Crystals that contain tantalum: densities of states near the Fermi level

Below are 6 crystals that contain tantalum. We calculated their densities of states near the Fermi level with PBE, using FLEUR MaX-R8.1. Before these calculations, the structures were relaxed with a different method, PBE+D3(BJ). Note the difference: the mean atomic mass is not computed. It is fixed by the formula.

```
crystal           DOS within 0.2 eV of the Fermi level (states/eV per atom)  mean atomic mass (u)
TaBiI (P3m1)                                                           0.72                172.28
TaWTe2S2 (P-6m2)                                                       0.60                114.02
TiTaTe4 (P-3m1)                                                        0.59                123.20
TaWSe2S2 (P-6m2)                                                       0.45                 97.81
HfTaSe4 (P2/m)                                                         0.34                112.55
ZrTaS4 (P2/m)                                                          0.34                 66.74
```

Crystals with a higher density of states near the Fermi level tend to have a higher mean atomic mass as well. Take TaWTe2S2 and TiTaTe4. The density of states near the Fermi level of TaWTe2S2 is higher (0.60 states/eV per atom vs. 0.59 states/eV per atom), but its mean atomic mass is lower (114.02 u vs. 123.20 u). This goes against the trend.